A table of electron affinity, surface energy, ionisation energy and band gap for films with (001) faces that contain sulfur

The table lists electron affinity, surface energy, ionisation energy and band gap for 9 films with (001) faces that contain sulfur. All values were obtained from PBEsol calculations in VASP 6.6.1.

```
crystal         crystal structure    film  electron affinity (eV)  surface energy (J/m²)  ionisation energy (eV)  band gap (eV)
TaInSe2S2(001)             P2_1/c  12.7 Å                    5.56                    0.2                    5.81            0.2
AlGaS3(001)                  C2/m  20.3 Å                    5.29                    0.7                    6.52            1.2
Co2GeSeS2(001)               P2_1  11.1 Å                    4.96                    0.9                    5.12            0.2
ZrS2(001)                  P2_1/c  15.6 Å                    4.54                    0.9                    5.42            0.9
TiCu4S4(001)                I-42m   5.2 Å                    4.27                    0.5                    4.96            0.7
PbS(001)                rock salt  15.0 Å                    3.63                    0.3                    4.28            0.7
HfSO(001)                   P2_13   8.5 Å                    3.00                    1.6                    5.12            2.1
SrS(001)                rock salt  12.0 Å                    2.22                    0.4                    4.56            2.3
Na2SO4(001)                  Fddd  12.3 Å                    2.14                    0.3                    7.02            4.9
```

Crystals with a larger band gap tend to have a smaller electron affinity. This does not hold for AlGaS3(001) and TiCu4S4(001): AlGaS3(001) has the larger band gap (1.2 eV against 0.7 eV), but its electron affinity is larger (5.29 eV against 4.27 eV).